Here we look at 18 crystals of three elements. Their mean nearest-neighbour distance, density and formation energy were calculated with MS0, using VASP, and are given in the table. The mean atomic mass column is simply worked out from each formula.

```json
[
  {"crystal": "TiVO4 (I-4m2)", "mean atomic mass (u)": 27, "mean nearest-neighbour distance (Å)": 1.9218, "density (g/cm³)": 4.03, "formation energy (eV/atom)": -2.92},
  {"crystal": "LaGaO3 (R-3c)", "mean atomic mass (u)": 51, "mean nearest-neighbour distance (Å)": 2.0683, "density (g/cm³)": 7.18, "formation energy (eV/atom)": -2.89},
  {"crystal": "LuGaO3 (R-3c)", "mean atomic mass (u)": 59, "mean nearest-neighbour distance (Å)": 2.0023, "density (g/cm³)": 9.05, "formation energy (eV/atom)": -2.76},
  {"crystal": "Ti2N2O (Cmc2_1)", "mean atomic mass (u)": 28, "mean nearest-neighbour distance (Å)": 1.8517, "density (g/cm³)": 2.82, "formation energy (eV/atom)": -1.95},
  {"crystal": "LuZrN2 (R-3m)", "mean atomic mass (u)": 74, "mean nearest-neighbour distance (Å)": 2.3094, "density (g/cm³)": 9.74, "formation energy (eV/atom)": -1.87},
  {"crystal": "HfIrAs (half-Heusler)", "mean atomic mass (u)": 149, "mean nearest-neighbour distance (Å)": 2.6200, "density (g/cm³)": 13.36, "formation energy (eV/atom)": -0.96},
  {"crystal": "ZrInAu (half-Heusler)", "mean atomic mass (u)": 134, "mean nearest-neighbour distance (Å)": 2.7851, "density (g/cm³)": 10.06, "formation energy (eV/atom)": -0.73},
  {"crystal": "TaWN2 (P-6)", "mean atomic mass (u)": 98, "mean nearest-neighbour distance (Å)": 2.0579, "density (g/cm³)": 14.66, "formation energy (eV/atom)": -0.55},
  {"crystal": "Mo3AsP2 (R32)", "mean atomic mass (u)": 71, "mean nearest-neighbour distance (Å)": 2.4665, "density (g/cm³)": 7.93, "formation energy (eV/atom)": -0.42},
  {"crystal": "Ga3AsP2 (Imm2)", "mean atomic mass (u)": 58, "mean nearest-neighbour distance (Å)": 2.3702, "density (g/cm³)": 4.52, "formation energy (eV/atom)": -0.41},
  {"crystal": "V6CoRh (Pm-3)", "mean atomic mass (u)": 58, "mean nearest-neighbour distance (Å)": 2.3893, "density (g/cm³)": 7.56, "formation energy (eV/atom)": -0.30},
  {"crystal": "ZrNiSi4 (R-3m)", "mean atomic mass (u)": 44, "mean nearest-neighbour distance (Å)": 2.3840, "density (g/cm³)": 4.66, "formation energy (eV/atom)": -0.25},
  {"crystal": "TiNiSi4 (R-3m)", "mean atomic mass (u)": 36, "mean nearest-neighbour distance (Å)": 2.3597, "density (g/cm³)": 4.15, "formation energy (eV/atom)": -0.18},
  {"crystal": "AgBiTe2 (R-3m)", "mean atomic mass (u)": 143, "mean nearest-neighbour distance (Å)": 3.0057, "density (g/cm³)": 8.38, "formation energy (eV/atom)": -0.13},
  {"crystal": "Ni3PdSi8 (Pm-3m)", "mean atomic mass (u)": 42, "mean nearest-neighbour distance (Å)": 2.3599, "density (g/cm³)": 5.10, "formation energy (eV/atom)": -0.13},
  {"crystal": "NiPd3Si8 (Pm-3m)", "mean atomic mass (u)": 50, "mean nearest-neighbour distance (Å)": 2.3971, "density (g/cm³)": 5.49, "formation energy (eV/atom)": -0.09},
  {"crystal": "SiCN2 (Pmn2_1)", "mean atomic mass (u)": 17, "mean nearest-neighbour distance (Å)": 1.5390, "density (g/cm³)": 3.16, "formation energy (eV/atom)": -0.03},
  {"crystal": "Si4CN3 (Cmmm)", "mean atomic mass (u)": 21, "mean nearest-neighbour distance (Å)": 2.0651, "density (g/cm³)": 3.80, "formation energy (eV/atom)": 0.56}
]
```

Crystals with a larger mean nearest-neighbour distance mostly also have a higher mean atomic mass. One case that goes against this is ZrNiSi4 compared with TaWN2. With a mean nearest-neighbour distance of 2.3840 Å against 2.0579 Å, ZrNiSi4 has the larger mean nearest-neighbour distance, but its mean atomic mass of 44 u is lower than the 98 u of TaWN2. The largest mean nearest-neighbour distance we found belongs to AgBiTe2, at 3.0057 Å. The smallest belongs to SiCN2, at 1.5390 Å. Although TaWN2 and Si4CN3 are very close in mean nearest-neighbour distance, at 2.0579 Å and 2.0651 Å, their mean atomic masses of 98 u and 21 u are far apart.